The 7 crystals with the antifluorite structure below are listed with their band gaps, computed by HSE06 in PySCF 2.15.1. Before the calculations reported here, each structure was relaxed using PBEsol. Mean atomic mass: computed from the formula, independent of the calculations.

```
crystal  mean atomic mass (u)  band gap (eV)
Li2S                    15.31            4.7
Li2Se                   30.95            4.2
Rb2S                    67.67            3.0
K2Se                    52.39            3.0
K2Te                    68.60            2.9
Rb2Se                   83.30            2.8
Cs2Se                  114.93            2.8
```

Crystals with a larger band gap tend to have a lower mean atomic mass.